Table of lattice parameter a and density for crystals with the spinel structure

Calculations with PET-OMat-S, carried out in UPET, yielded the lattice parameter a and density of the 11 crystals with the spinel structure shown in the table. The mean atomic mass follows from the composition and is therefore not a calculated result.

```
crystal    a (Å)  mean atomic mass (u)  density (g/cm³)
Ti2FeS4   10.012                 39.97             3.70
Cr2NiS4    9.711                 41.56             4.22
AlFe2O4    8.348                 28.95             4.63
CaCo2O4    8.498                 31.71             4.80
AlCo2O4    8.253                 29.83             4.94
Co2NiS4    9.339                 43.54             4.97
Lu2MgS4   10.992                 71.78             5.03
Co2NiSe4   9.883                 70.35             6.78
CoRh2O4    8.591                 46.96             6.89
CuRh2O4    8.578                 47.62             7.02
Co2NiTe4  10.590                 98.14             7.68
```

- Among the crystals listed, Lu2MgS4 has the largest lattice parameter a, at 10.992 Å, and AlCo2O4 the smallest, at 8.253 Å.
- As a rule, crystals whose lattice parameter a is larger also have a higher mean atomic mass.
- An exception is formed by Ti2FeS4 and CuRh2O4: Ti2FeS4 has the larger lattice parameter a (10.012 Å against 8.578 Å), yet its mean atomic mass is lower (39.97 u against 47.62 u).
- Crystals that contain oxygen, 5 in number, average 8.454 Å in lattice parameter a, while the remaining crystals average 10.088 Å.
- In the series Co2NiS4 9.339 Å, Co2NiSe4 9.883 Å, Co2NiTe4 10.590 Å, one element is replaced by the next one down its group, and the lattice parameter a rises at each step.